# Crystals of space group Immm that contain phosphorus: calculated mean nearest-neighbour distance, formation energy and lattice parameter b

The following table summarises calculated mean nearest-neighbour distance, formation energy and lattice parameter b for 6 crystals of space group Immm that contain phosphorus, obtained with r2SCAN in the unnamed code.

| crystal | mean nearest-neighbour distance (Å) | formation energy (eV/atom) | b (Å) |
|---|---|---|---|
| TaNbP2O8 | 1.7605 | -2.14 | 6.51 |
| La5As4P | 3.0761 | -1.84 | 6.18 |
| Y2TaP3O | 2.4051 | -1.57 | 4.75 |
| NbPSe | 2.5325 | -0.83 | 4.83 |
| TaNb2P3 | 2.4918 | -0.65 | 5.05 |
| OsP2 | 2.4428 | -0.08 | 4.10 |

The lattice parameter b and the formation energy broadly move in opposite directions. Where the lattice parameter b is larger, the formation energy is usually lower. The trend does not hold for every pair. For TaNb2P3 the lattice parameter b is 5.05 Å, larger than the 4.75 Å of Y2TaP3O, but the formation energy of TaNb2P3 is -0.65 eV/atom, which is higher than the -1.57 eV/atom found for Y2TaP3O. At 6.51 Å, the lattice parameter b of TaNbP2O8 is largest among these crystals, and at 4.10 Å, that of OsP2 is smallest.